I calculated the effective electron mass and minimum direct gap of 8 crystals of three elements with PBE+D3 in VASP 6.6.1, and the table below lists the results. The geometries come from an earlier relaxation with PBEsol.

| crystal | electron mass (mₑ) | minimum direct gap (eV) |
|---|---|---|
| LaAlO3 (Imma) | 0.67 | 3.885 |
| Si2GeO6 (C2) | 0.53 | 4.910 |
| ZnSiN2 (R-3m) | 0.43 | 2.857 |
| K2Na3Cl5 (I4/mmm) | 0.43 | 4.973 |
| Sr3SbCl3 (Pm-3m) | 0.41 | 1.560 |
| SnPI (Cm) | 0.23 | 0.569 |
| Ge3SnO8 (Cmmm) | 0.21 | 1.220 |
| AlGa5N6 (P3m1) | 0.20 | 2.180 |

In this set the effective electron mass is smallest for AlGa5N6 (0.20 mₑ) and largest for LaAlO3 (0.67 mₑ). Crystals with a larger minimum direct gap mostly have a larger effective electron mass as well, though not without exceptions. An exception I find is K2Na3Cl5, whose minimum direct gap (4.973 eV) is larger than that of LaAlO3 (3.885 eV) while its effective electron mass (0.43 mₑ) is smaller than that of LaAlO3 (0.67 mₑ).